Using the unnamed code with PBEsol, we obtained the c-axis phonon-limited resistivity at 300 K, maximum zone-centre phonon frequency without LO shift, basal-plane Drude plasma energy and electron–phonon coupling constant of 19 crystals of space group I4/mmm, listed below.

| crystal | c-axis phonon-limited resistivity at 300 K (μΩ cm) | max. phonon at Γ, no LO shift (cm⁻¹) | basal-plane Drude plasma energy (eV) | electron–phonon coupling λ |
|---|---|---|---|---|
| Ta2PtRu | 22.81 | 207.6 | 6.892 | 0.610 |
| Al4Pt | 13.48 | 329.4 | 8.126 | 0.448 |
| Hf2TaC3 | 12.42 | 660.1 | 5.547 | 0.435 |
| Al3Cu | 5.31 | 342.7 | 10.629 | 0.434 |
| Zr2Ag | 22.16 | 202.3 | 4.004 | 0.423 |
| V2Al | 102.22 | 353.8 | 4.688 | 0.409 |
| Zr3C2N | 14.53 | 588.0 | 5.275 | 0.393 |
| W2Mo3 | 5.95 | 244.8 | 8.083 | 0.371 |
| Cu2Ir | 25.63 | 243.9 | 7.580 | 0.319 |
| Ti2Cu | 23.70 | 295.3 | 3.607 | 0.302 |
| Ti2Pd | 18.00 | 315.2 | 4.763 | 0.284 |
| HfH2 | 11.69 | 1374.8 | 4.024 | 0.200 |
| CuPd2 | 6.67 | 228.8 | 6.423 | 0.200 |
| NbW2 | 3.85 | 250.8 | 7.341 | 0.164 |
| InCuPd2 | 2.34 | 208.1 | 6.000 | 0.137 |
| InNi2Cu | 2.85 | 252.6 | 5.119 | 0.128 |
| Cu3Pd | 1.92 | 251.7 | 6.821 | 0.098 |
| Ag3Pt | 2.38 | 189.8 | 6.482 | 0.098 |
| NiCu2Ag | 2.16 | 249.1 | 5.608 | 0.082 |

Crystals with a higher c-axis phonon-limited resistivity at 300 K tend to have a larger electron–phonon coupling constant as well. For Ti2Pd and Al3Cu the pattern is reversed: Ti2Pd leads in c-axis phonon-limited resistivity at 300 K (18.00 μΩ cm against 5.31 μΩ cm), yet its electron–phonon coupling constant is smaller (0.284 against 0.434).

Cu2Ir and Al4Pt do not follow the tendency either, since Cu2Ir has the higher c-axis phonon-limited resistivity at 300 K (25.63 μΩ cm vs. 13.48 μΩ cm) while its electron–phonon coupling constant is smaller than that of Al4Pt (0.319 vs. 0.448). In this set, the electron–phonon coupling constant spans 0.082 (NiCu2Ag) to 0.610 (Ta2PtRu).